Films that contain oxygen: electron affinity and maximum atomic spin moment

The table lists electron affinity and maximum atomic spin moment for 17 films that contain oxygen. All values were calculated with PBE in the unnamed plane-wave code.

\begin{tabular}{lrrrr}
\hline
crystal & crystal structure & film & electron affinity (eV) & max. spin moment of an atom (μB) \\
\hline
MnMoO4(001) & P2/c & 7.5 Å & 5.01 & 3.811 \\
NaFeO2(11-20) & R-3m & 9.2 Å & 3.36 & 3.741 \\
Ba2MnO3(001) & C2/c & 19.0 Å & 1.57 & 3.680 \\
La2AlFeO6(11-20) & R-3 & 5.5 Å & 3.95 & 3.523 \\
Fe2TeO6(001) & P4\_2/mnm & 9.0 Å & 5.45 & 3.439 \\
MgCoO2(100) & Pmn2\_1 & 6.6 Å & 3.80 & 2.352 \\
Li2CrO3(010) & Cc & 8.4 Å & 4.73 & 2.236 \\
La2NiSnO6(010) & P2\_1/c & 8.7 Å & 4.08 & 1.530 \\
TiNiO3(10-11) & R-3 & 8.4 Å & 5.36 & 1.523 \\
Sr2NiWO6(100) & I4/m & 11.2 Å & 4.66 & 1.493 \\
LiLa2RuO6(010) & P2\_1/c & 11.6 Å & 4.55 & 1.457 \\
Li2VO3(010) & Cc & 8.5 Å & 4.53 & 1.329 \\
HfVO4(110) & – & 7 Å, O at the surface & 4.68 & 1.287 \\
Ni2O3(0001) & R-3c & 4.4 Å & 5.00 & 1.248 \\
TiAlO3(11-20) & R-3 & 9.9 Å & 3.56 & 0.830 \\
MgCuO3(0001) & R-3 & 9.1 Å & 7.28 & 0.657 \\
TiVO4(100) & Pmn2\_1 & 7.3 Å & 4.20 & 0.542 \\
\hline
\end{tabular}

No consistent trend links the electron affinity to the maximum atomic spin moment across these crystals.